### Computed layer spacing and energy above the bulk of sheets that contain nitrogen

This table lists layer spacing and energy above the bulk for 8 sheets that contain nitrogen. All values were calculated with PET-MAD-S 1.6+D3(BJ) in UPET.

```
crystal,form,layer spacing (Å),energy above the bulk (J/m²)
ZrHfN2Cl2,2 layers,9.268,0.23
ZrNCl,2 layers,9.258,0.27
B4PN3,3 layers,3.956,0.28
TiBrN,2 layers,8.342,0.29
Ti2BrN2Cl,3 layers,8.098,0.30
GaB3AsN3,2 layers,7.014,0.33
Sn2BrN,2 layers,10.844,0.34
BiSbN2F2,2 layers,5.826,0.54
```

- The energy above the bulk ranges from 0.23 J/m² for ZrHfN2Cl2 to 0.54 J/m² for BiSbN2F2.
- No clear trend links energy above the bulk and layer spacing in these data.
- For the 3 crystals that contain chlorine, the energy above the bulk averages 0.27 J/m². For all others it averages 0.36 J/m².